### Table of mean nearest-neighbour distance, density and minimum direct gap for crystals of space group Imma

Here 18 crystals of space group Imma are compared by their mean nearest-neighbour distance, density and minimum direct gap, each value calculated with PBEsol as implemented in the unnamed plane-wave code.

| crystal | mean nearest-neighbour distance (Å) | density (g/cm³) | minimum direct gap (eV) |
|---|---|---|---|
| LuZr2AlO7 | 2.0614 | 6.3 | 1.06 |
| MgZrO3 | 2.0391 | 4.6 | 3.16 |
| InGaZnO4 | 2.0189 | 6.5 | 1.62 |
| KNbWO6 | 2.0225 | 4.9 | 3.04 |
| Nb2ZnCdO7 | 2.0152 | 5.9 | 2.04 |
| MgGaInO4 | 2.0247 | 5.6 | 2.21 |
| Ta2ZnCdO7 | 2.0181 | 8.0 | 2.10 |
| GaInCdO4 | 2.0571 | 6.8 | 1.13 |
| PbZrO3 | 2.1934 | 8.2 | 2.18 |
| BaHfTi2O7 | 2.0094 | 6.5 | 2.59 |
| LaHfNO2 | 2.1432 | 8.8 | 2.18 |
| PtSnS4 | 2.4120 | 5.6 | 0.97 |
| Si2Ge | 2.3723 | 3.4 | 0.43 |
| MgH2 | 1.8519 | 0.9 | 2.95 |
| LaGaO3 | 2.0543 | 7.3 | 3.64 |
| LuScZr2O7 | 2.1003 | 6.3 | 1.99 |
| PtSnSe4 | 2.5388 | 7.0 | 0.27 |
| Ca3GeS | 2.7434 | 2.7 | 0.63 |

Within this table, mean nearest-neighbour distance and density show no clear relation. Both MgZrO3 and Ta2ZnCdO7 have close values of mean nearest-neighbour distance (2.0391 Å and 2.0181 Å), yet MgZrO3 has a density of 4.6 g/cm³ and Ta2ZnCdO7 one of 8.0 g/cm³. At the top of the range stands LaHfNO2, with a density of 8.8 g/cm³. At the bottom stands MgH2, with 0.9 g/cm³.